## Calculated distance to the site's neighbours and density of states near the Fermi level for germanium-doped crystals

Using the unnamed code and PBEsol, the distance to the site's neighbours and density of states near the Fermi level were calculated for 15 germanium-doped crystals, as listed in the table below.

```
crystal,crystal structure,defect,mean distance to neighbours (Å),DOS within 0.4 eV of the Fermi level (states/eV per atom)
ThBi,Imma,"Ge-doped, cell of 32 atoms",3.38,0.960
Ta2GaC,P6_3/mmc,"Ge-doped, cell of 32 atoms",2.94,0.366
InP,rock salt,"Ge-doped, cell of 32 atoms",2.83,0.488
TaNb3Al12,P2/m,"Ge-doped, cell of 32 atoms",2.82,0.219
V2GaC,P6_3/mmc,"Ge-doped, cell of 32 atoms",2.78,0.572
Pd,fcc,"Ge-doped, cell of 27 atoms",2.72,1.487
GaInSb2,R3m,"Ge-doped, cell of 32 atoms",2.71,0.132
Ir,fcc,"Ge-doped, cell of 27 atoms",2.70,0.913
WSi2,I4/mmm,"Ge-doped, cell of 27 atoms",2.68,0.234
Cu,fcc,"Ge-doped, cell of 27 atoms",2.55,0.316
Fe,bcc,"Ge-doped, cell of 32 atoms",2.46,0.908
AlB2,P6/mmm,"Ge-doped, cell of 24 atoms",2.45,0.124
Nb2C,CdI2 type,"Ge-doped, cell of 27 atoms",2.39,0.551
MoN,P6_3/mmc,"Ge-doped, cell of 32 atoms",2.31,0.403
Cu3AsS4,I-42m,"Ge-doped, cell of 32 atoms",2.26,0.322
```

Knowing the density of states near the Fermi level of a crystal in this table tells you little about its distance to the site's neighbours. Looking at the density of states near the Fermi level, Ge-doped AlB2 is at the low end of the table with 0.124 states/eV per atom and Ge-doped Pd at the high end with 1.487 states/eV per atom.